### Computed values for crystals that contain oxygen: minimum direct gaps

The table covers 19 crystals that contain oxygen. Its columns give the minimum direct gaps, as calculated with G0W0@PBE in VASP 6.6.1. Before the calculations, all structures were relaxed with PBEsol. The mean atomic mass comes from the formula alone, not from the calculations.

<table>
<tr><th>crystal</th><th>structure</th><th>mean atomic mass (u)</th><th>minimum direct gap (eV)</th></tr>
<tr><td>SiGeO4</td><td>I-4</td><td>27.45</td><td>7.980</td></tr>
<tr><td>Ba2TiPbO6</td><td>Fm-3m</td><td>62.57</td><td>2.609</td></tr>
<tr><td>ScGa2InO6</td><td>P-3m1</td><td>39.52</td><td>3.849</td></tr>
<tr><td>ScGaO3</td><td>R32</td><td>32.54</td><td>5.739</td></tr>
<tr><td>Ba2TiSnO6</td><td>P4/mmm</td><td>53.72</td><td>3.636</td></tr>
<tr><td>SiGeO4</td><td>P-42_1m</td><td>27.45</td><td>5.493</td></tr>
<tr><td>Si2GeO6</td><td>C222</td><td>24.98</td><td>7.918</td></tr>
<tr><td>TiSi2O6</td><td>C2</td><td>22.23</td><td>7.359</td></tr>
<tr><td>HfTiPb2O6</td><td>Fm-3m</td><td>73.68</td><td>2.791</td></tr>
<tr><td>Mg2GeSnO6</td><td>R3</td><td>33.59</td><td>5.499</td></tr>
<tr><td>CaZn2CdO4</td><td>Amm2</td><td>43.41</td><td>1.770</td></tr>
<tr><td>Mg3ZnO4</td><td>R-3m</td><td>25.29</td><td>5.477</td></tr>
<tr><td>BaSrO4</td><td>I422</td><td>48.16</td><td>4.305</td></tr>
<tr><td>KCaCO3F</td><td>P-6m2</td><td>22.60</td><td>6.972</td></tr>
<tr><td>BiSbO4</td><td>Cmmm</td><td>65.79</td><td>3.047</td></tr>
<tr><td>LaTaO4</td><td>I-4m2</td><td>63.98</td><td>4.431</td></tr>
<tr><td>ZnSiO3</td><td>Cm</td><td>28.29</td><td>3.118</td></tr>
<tr><td>Ti2SiO6</td><td>C2</td><td>24.42</td><td>6.345</td></tr>
<tr><td>NaHO</td><td>R3m</td><td>13.33</td><td>6.317</td></tr>
</table>

The smallest minimum direct gap is found for CaZn2CdO4, with 1.770 eV. The largest is found for SiGeO4 (I-4), with 7.980 eV. The table shows a tendency. The larger the minimum direct gap, the lower the mean atomic mass, in most cases. The tendency does not hold for SiGeO4 (I-4) and NaHO. The minimum direct gap of SiGeO4 (I-4) is larger: 7.980 eV against 6.317 eV. But its mean atomic mass is higher: 27.45 u against 13.33 u. Averaged over the 4 crystals that contain germanium, the minimum direct gap is 6.723 eV. Averaged over the others, it is 4.518 eV.